For 7 crystals of space group I-42d, the band gaps were calculated with PBE+D2 using Quantum ESPRESSO 7.5. The results are given in the table below. Structural relaxation had been carried out beforehand with PBE, and those structures were used without change. Unlike the other columns, the mean atomic mass was derived from the chemical formula rather than from the calculations.

\begin{tabular}{lrr}
\hline
crystal & mean atomic mass (u) & band gap (eV) \\
\hline
BeSiAs2 & 46.7 & 1.054 \\
MgSiAs2 & 50.6 & 1.256 \\
CdSiAs2 & 72.6 & 0.370 \\
ZnSiAs2 & 60.8 & 0.873 \\
InCuSe2 & 84.1 & 0.000 \\
AlCuSe2 & 62.1 & 0.806 \\
ScCuSe2 & 66.6 & 1.108 \\
\hline
\end{tabular}

Of the crystals in the table, MgSiAs2 had the largest band gap (1.256 eV) and InCuSe2 the smallest band gap (0.000 eV). On the whole, the mean atomic mass and the band gap moved in opposite directions: crystals whose mean atomic mass was higher mostly had a smaller band gap. The trend was broken by ScCuSe2 and ZnSiAs2: although the mean atomic mass was higher for ScCuSe2 (66.6 u) than for ZnSiAs2 (60.8 u), the band gap of ScCuSe2 was larger, at 1.108 eV against 0.873 eV.